This page gives calculated density and lattice parameter a for 6 crystals with the fluorite structure. The calculations were done in LAMMPS 22 Jul 2025 at the EAM level.

<table>
<tr><th>crystal</th><th>density (g/cm³)</th><th>a (Å)</th></tr>
<tr><td>NiPt2</td><td>16.89</td><td>5.61</td></tr>
<tr><td>PtW2</td><td>16.28</td><td>6.12</td></tr>
<tr><td>CoAg2</td><td>8.59</td><td>5.97</td></tr>
<tr><td>CoCu2</td><td>7.25</td><td>5.54</td></tr>
<tr><td>FeCu2</td><td>6.84</td><td>5.62</td></tr>
<tr><td>AlMo2</td><td>6.51</td><td>6.07</td></tr>
</table>

PtW2 comes out with the largest lattice parameter a, at 6.12 Å, while CoCu2 has the smallest lattice parameter a, at 5.54 Å. The lattice parameter a and the density show no obvious trend against each other in this set. With a lattice parameter a of 5.61 Å for NiPt2 and 5.62 Å for FeCu2, the two are almost equal there, yet the density is 16.89 g/cm³ against 6.84 g/cm³.